The table lists the elastic constant C11, formation energy and elastic constant C12 of 8 crystals with the Heusler structure that contain silicon, calculated with SevenNet-l3i5 in SevenNet 0.13.0.

```
crystal  C11 (GPa)  formation energy (eV/atom)  C12 (GPa)
Ni2OsSi        158                       0.170        260
Ni2ReSi        198                       0.127        288
Co2MoSi        223                      -0.242        287
CoNi2Si        168                      -0.286        173
Mn2FeSi        248                      -0.294        199
FeNi2Si        132                      -0.323        173
VNi2Si         213                      -0.358        221
MnNi2Si        153                      -0.392        171
```

A higher elastic constant C12 tends to go with a higher formation energy. Compare VNi2Si with CoNi2Si: VNi2Si has the higher elastic constant C12 (221 GPa versus 173 GPa) but the lower formation energy (-0.358 eV/atom versus -0.286 eV/atom).